### Data set: distance to the site's neighbours and change in volume per atom of point defects in crystals that contain bismuth

The table below covers 7 point defects in crystals that contain bismuth and gives the distance to the site's neighbours and change in volume per atom of each. PET-OMat-S calculations in UPET 0.3.1 supply every value.

```
crystal    crystal structure                      defect  mean distance to neighbours (Å)  change in volume (%)
Al2RuBiO6                 R3                    12.5% Mn                           2.1655                  2.70
BiVO4               I4_1/amd                       25% W                           1.8241                  2.21
CuAuSnBi                Pmm2                    12.5% Pb                           2.9758                  0.71
GaBi                  P4/nmm                      25% Cd                           3.2382                  0.45
NaYBi                 I4/mmm                      10% Mg                           3.3059                  0.11
FeRuBi2O6                 R3  Ge-doped, cell of 30 atoms                           2.3292                 −0.70
Si3Bi2O9              P6_3/m  Ti-doped, cell of 28 atoms                           1.8775                 −2.88
```

We see no clear link between the change in volume per atom and the distance to the site's neighbours across this table. At 2.70 %, the change in volume per atom of Al2RuBiO6 with 12.5% Mn is the largest in the table. Ti-doped Si3Bi2O9 sits at the other end with −2.88 %.